Minimum direct gap, electron affinity and ionisation energy for a set of films with (11-20) faces

For 11 films with (11-20) faces, the minimum direct gap, electron affinity and ionisation energy were calculated with LDA using GPAW and are given below. The geometries were taken from an earlier relaxation with PBEsol.

```
crystal,crystal structure,film,minimum direct gap (eV),electron affinity (eV),ionisation energy (eV)
TlBiTeSe(11-20),R3m,6.5 Å,0.4,4.428,4.645
AlGaSbP(11-20),P3m1,4.1 Å,1.6,4.116,5.648
In3SbP2(11-20),P3m1,8.6 Å,1.0,4.020,5.021
B4PN3(11-20),P3m1,6.7 Å,1.1,3.982,4.826
Zn3SeS2(11-20),P3m1,7.7 Å,2.1,3.976,6.120
Ga2In2Sb3As(11-20),–,"9 Å, As at the surface",1.1,3.950,4.997
Si3Ge(11-20),R3m,"9.7 Å, H-capped",0.9,3.782,4.710
Hg2AsI(11-20),R3m,4.5 Å,2.1,3.723,5.741
GeSn(11-20),P3m1,"4.3 Å, H-capped",1.8,3.473,4.940
Na3I2Br(11-20),P-6m2,8.6 Å,3.4,2.952,6.378
BaSrPI(11-20),R3m,4.6 Å,1.3,2.201,3.479
```

As a rule, crystals whose ionisation energy is higher also have a larger minimum direct gap. The tendency is not followed by In3SbP2(11-20) and BaSrPI(11-20). Although the ionisation energy of In3SbP2(11-20) is higher (5.021 eV against 3.479 eV), its minimum direct gap is smaller than that of BaSrPI(11-20) (1.0 eV against 1.3 eV).